Crystals that contain aluminium: effective electron mass, band gap and effective hole mass

The table lists the effective electron mass, band gap and effective hole mass of 8 crystals that contain aluminium, calculated with r2SCAN in VASP. Structures were not relaxed with the method used here but earlier, with PBEsol. Only the formula is needed for the mean atomic mass, so it does not depend on the calculations.

```
crystal	electron mass (mₑ)	mean atomic mass (u)	band gap (eV)	hole mass (mₑ)
Al6InSb5As2 (Imm2)	0.165	74.0	1.1	0.2
AlGa4As3P2 (R3m)	0.123	59.3	1.4	0.2
Al2GaSb2P (Cm)	0.246	66.4	1.0	0.2
Al4As3P (R3m)	0.320	45.5	1.7	0.3
Al3As2P (P3m1)	0.320	43.6	1.7	0.3
Sc2AlInN4 (R3m)	0.605	36.0	1.5	0.7
Al5GaN6 (P3m1)	0.308	24.1	4.0	0.8
ScAlInN3 (P2_1)	0.454	38.1	2.9	1.8
```

At the top of the range of band gap is Al5GaN6 with 4.0 eV. At the bottom is Al2GaSb2P with 1.0 eV. A larger effective hole mass mostly goes with a larger band gap in this table. Compare Sc2AlInN4 with Al4As3P. The effective hole mass of Sc2AlInN4 is larger (0.7 mₑ against 0.3 mₑ), while its band gap is smaller (1.5 eV against 1.7 eV). The 3 crystals that contain nitrogen have a mean band gap of 2.8 eV. For the others, the mean is 1.4 eV.